### Crystals that contain iron: calculated elastic constant C44, volume per atom and transverse speed of sound

The entries of the following table give the elastic constant C44, volume per atom and transverse speed of sound of 9 crystals that contain iron, as computed with SevenNet-0 in SevenNet 0.13.0.

| crystal | structure | C44 (GPa) | volume per atom (Å³) | transverse speed of sound (km/s) |
|---|---|---|---|---|
| NaFeSn | P6_3/mmc | 11.8 | 20.2 | 1.9 |
| FeRuBi2O6 | R3 | 30.6 | 13.2 | 1.8 |
| Fe2Ni | antifluorite | 32.9 | 13.3 | 1.7 |
| In2FeO4 | spinel | 52.0 | 13.5 | 2.5 |
| MnFe2NiPt2 | P4/mmm | 58.3 | 12.4 | 2.2 |
| CrFeO3 | R3c | 70.2 | 10.4 | 3.6 |
| MnFeCo4Ni2 | P3m1 | 70.7 | 10.7 | 2.8 |
| FeCo2Ni | P3m1 | 75.0 | 10.3 | 3.0 |
| FeNiPt2 | P4/mmm | 88.1 | 13.6 | 2.1 |

The volume per atom ranges from 10.3 Å³ for FeCo2Ni to 20.2 Å³ for NaFeSn. In these crystals, a larger volume per atom generally goes along with a lower transverse speed of sound. A counterexample is provided by NaFeSn, whose volume per atom of 20.2 Å³ is larger than the 13.3 Å³ of Fe2Ni, while its transverse speed of sound of 1.9 km/s is higher than that of Fe2Ni, which is 1.7 km/s. Comparing Fe2Ni with In2FeO4 is instructive here: their volume per atom differs only slightly, 13.3 Å³ against 13.5 Å³, while their transverse speed of sound is clearly different, 1.7 km/s against 2.5 km/s.